### A table of minimum direct gaps for crystals that contain lanthanum

For 9 crystals that contain lanthanum, the minimum direct gaps were calculated with PBEsol, using FLEUR. The results are gathered in the table below. Before these calculations, the structures had been relaxed with another method, PBE. The mean atomic mass in the table is not a result of the calculations. It follows directly from the formula.

```
crystal,minimum direct gap (eV),mean atomic mass (u)
NaCaLaI6 (P312),2.8,107.04
LaTaPb2O6 (R3),2.4,83.03
Rb2LaLuS4 (C2/m),2.4,76.63
RbLaS2 (R-3m),2.8,72.12
LaCuSO (P4/nmm),1.6,62.63
LaLuF6 (P2/m),6.3,53.48
KLaSn2O6 (Fm-3m),1.0,51.14
LaLuAl2O6 (P4/mmm),3.3,46.38
KLaZr2O6 (Fm-3m),2.5,45.64
```

Among the crystals in the table, LaLuF6 has the largest minimum direct gap (6.3 eV), and KLaSn2O6 has the smallest minimum direct gap (1.0 eV). If we compare the minimum direct gap with the mean atomic mass, no clear pattern appears in this set of crystals. The mean minimum direct gap is 4.0 eV for the 3 crystals that contain lutetium, and 2.2 eV for those that do not.